**Computed density and mean nearest-neighbour distance, crystals that contain silicon**

The table below gives calculated density and mean nearest-neighbour distance for 12 crystals that contain silicon, obtained with PET-OMAD-S as implemented in UPET 0.3.1.

```
crystal             density (g/cm³)  mean nearest-neighbour distance (Å)
SnSiO4 (I4_1md)                5.82                               1.8106
ZrSi2GeO8 (C2/m)               5.12                               1.8267
Si2GeN4 (R3m)                  4.97                               1.8451
ZrSiC2 (P3m1)                  4.51                               1.9877
ZnCr4SiC2 (P-6m2)              6.44                               2.0937
SiSn2C (Cm)                    5.38                               2.1441
CoNiSiGe (Pmc2_1)              7.39                               2.2838
Ni2Ir3RuSi3 (P3m1)            11.56                               2.3511
ScNbSi2 (Pmc2_1)               5.04                               2.5237
NbSi2 (P6_222)                 5.73                               2.5712
Mg8SiSn3 (Pm-3m)               3.29                               2.8241
Y5Si3 (P6_3/mcm)               4.60                               2.9208
```

Across these entries, density does not follow mean nearest-neighbour distance in any obvious way. The largest mean nearest-neighbour distance in the table belongs to Y5Si3 (2.9208 Å), and the smallest to SnSiO4 (1.8106 Å).